Table of density, volume per atom and density of states near the Fermi level for crystals of space group P4/nmm

This table records the density, volume per atom and density of states near the Fermi level calculated for 7 crystals of space group P4/nmm. VASP 6.6.1 was used with r2SCAN-L throughout. Unlike the other columns, the mean atomic mass followed directly from the chemical formula.

```
crystal,density (g/cm³),volume per atom (Å³),DOS within 0.2 eV of the Fermi level (states/eV per atom),mean atomic mass (u)
TiCu,6.487,14.26,0.618,55.7
TaAlN,9.318,13.18,0.412,74.0
CaCu2Sn2,6.312,21.29,0.408,80.9
TiTaN,10.588,12.69,0.832,80.9
TaCrN,12.303,11.11,0.372,82.3
TaNbN,12.068,13.20,0.575,96.0
TaMoN,12.913,12.47,0.273,97.0
```

Crystals with a larger volume per atom mostly had a lower density. One counterexample was TaNbN, whose volume per atom of 13.20 Å³ was larger than that of TaAlN, at 13.18 Å³. Its density, 12.068 g/cm³, was nevertheless higher than the 9.318 g/cm³ found for TaAlN. For TaNbN the mean atomic mass was 96.0 u, and for TaAlN it was 74.0 u. This difference made TaNbN the denser of the two, even though its volume per atom was larger. For TaAlN the volume per atom was 13.18 Å³ and the density 9.318 g/cm³. For TaNbN the volume per atom was almost the same, 13.20 Å³, while the density was clearly different, 12.068 g/cm³. No crystal in the table had a volume per atom above that of CaCu2Sn2, which was 21.29 Å³, or below that of TaCrN, which was 11.11 Å³.